### Notes on crystals with the half-Heusler structure: maximum zone-centre phonon frequency without LO shift, minimum direct gap and elastic constant C44

The following 10 crystals with the half-Heusler structure were calculated with PBEsol. The program was VASP 6.6.1. The table shows their maximum zone-centre phonon frequency without LO shift, minimum direct gap and elastic constant C44.

| crystal | max. phonon at Γ, no LO shift (cm⁻¹) | minimum direct gap (eV) | C44 (GPa) |
|---|---|---|---|
| HfNiSi | 311 | 1.08 | 94.7 |
| NbCoPb | 243 | 1.29 | 51.8 |
| ScNiAs | 271 | 1.29 | 77.9 |
| HfRhAs | 216 | 0.45 | 74.5 |
| TiNiSi | 344 | 1.26 | 109.1 |
| HfGaAu | 176 | 0.86 | 73.7 |
| CePdSn | 145 | 0.19 | 28.1 |
| CsKS | 144 | 2.58 | 3.7 |
| VCoSi | 373 | 0.99 | 118.2 |
| TiIrSb | 229 | 1.74 | 73.2 |

The elastic constant C44 and the maximum zone-centre phonon frequency without LO shift tend to rise together. Where the elastic constant C44 is higher, the maximum zone-centre phonon frequency without LO shift is mostly higher too. Not every pair follows this. HfRhAs has an elastic constant C44 of 74.5 GPa, and NbCoPb one of 51.8 GPa. The maximum zone-centre phonon frequency without LO shift of HfRhAs is lower, however, at 216 cm⁻¹ compared with 243 cm⁻¹. Of the crystals listed, 3 contain silicon. Their mean elastic constant C44 is 107.3 GPa. The mean for the remainder is 54.7 GPa.